For 9 crystals of space group P6_3/mmc that contain oxygen, the table gives the mean nearest-neighbour distance and band gap as calculated with r2SCAN in the unnamed plane-wave code.

| crystal | mean nearest-neighbour distance (Å) | band gap (eV) |
|---|---|---|
| K2CO3 | 1.78 | 4.08 |
| YCuO2 | 1.93 | 2.98 |
| AlAgO2 | 1.97 | 1.90 |
| MnAgO2 | 2.04 | 0.00 |
| AlInCd2O5 | 2.04 | 0.76 |
| YAuO2 | 2.08 | 3.07 |
| YAgO2 | 2.11 | 2.89 |
| SrHfO3 | 2.17 | 4.31 |
| BaPdO3 | 2.18 | 1.79 |

For these crystals, the mean nearest-neighbour distance does not follow the band gap in any clear way. Grouping the crystals helps here: the 3 that contain silver have a mean band gap of 1.60 eV, the rest a mean of 2.83 eV. Of all the crystals listed, SrHfO3 has the largest band gap (4.31 eV) and MnAgO2 the smallest (0.00 eV). The series YCuO2 2.98 eV, YAgO2 2.89 eV, YAuO2 3.07 eV replaces one element by the next in its group, yet the band gap rises at some steps and falls at others.